## Crystals that contain arsenic compared by bulk moduli

Using the unnamed code at the r2SCAN level, we computed the bulk moduli of 7 crystals that contain arsenic. The table collects these results. The mean atomic mass in the table is not a result of the calculations. It follows from the formula alone.

```
crystal            mean atomic mass (u)  bulk modulus (GPa)
SrRh6As4 (P-6m2)                     91                 179
GaAs (P4/mmm)                        72                  72
TiAs (P6_3/mmc)                      61                 126
In2SbAs (R3m)                       107                  49
GaAsO4 (P3_121)                      35                  36
NiAs (NiAs type)                     67                 148
LuAsO4 (I4_1/amd)                    52                 148
```

Of the crystals in the table, SrRh6As4 has the highest bulk modulus, 179 GPa, and GaAsO4 has the lowest, 36 GPa. For these crystals, the bulk modulus and the mean atomic mass appear to vary independently of each other.